For 8 point defects in crystals that contain tungsten, I computed the maximum shift of a host atom, defect formation energy and outward shift of the neighbours with SevenNet at the SevenNet-0 level, and the results are collected in the following table.

```
crystal    crystal structure                                      defect  max. shift of a host atom (Å)  defect formation energy (eV)  mean outward shift of neighbours (Å)
TiW                CsCl type                 W vacancy, cell of 31 atoms                           0.13                           2.6                                  -0.1
Nb2W2AsP3               Fmm2                 W vacancy, cell of 23 atoms                           0.18                           0.5                                  -0.1
WMoN2                   P3m1  Mo vacancy (site 2 of 2), cell of 31 atoms                           0.19                           0.8                                   0.0
NbAl6W                P4/mmm                Nb vacancy, cell of 31 atoms                           0.16                           1.8                                   0.0
WP                   WC type           P-on-W antisite, cell of 36 atoms                           0.15                           0.2                                   0.0
Ta2WMoN4               P-6m2                 W vacancy, cell of 31 atoms                           0.20                           0.6                                   0.1
HfTa3WC5                 R3m   C vacancy (site 3 of 5), cell of 29 atoms                           0.20                           0.6                                   0.1
NbWSi2C4                P3m1                 W vacancy, cell of 31 atoms                           0.25                           4.3                                   0.1
```

- The maximum shift of a host atom ranges from 0.13 Å for the W vacancy in TiW to 0.25 Å for the W vacancy in NbWSi2C4.
- Crystals with a larger outward shift of the neighbours mostly have a larger maximum shift of a host atom as well.
- Compared with the W vacancy in Nb2W2AsP3, the P-on-W antisite in WP has a larger outward shift of the neighbours, 0.0 Å against -0.1 Å. Its maximum shift of a host atom, however, is smaller: 0.15 Å for the P-on-W antisite in WP and 0.18 Å for the W vacancy in Nb2W2AsP3.

I treat the defects as neutral and give their energies for exchange of atoms with the pure elements.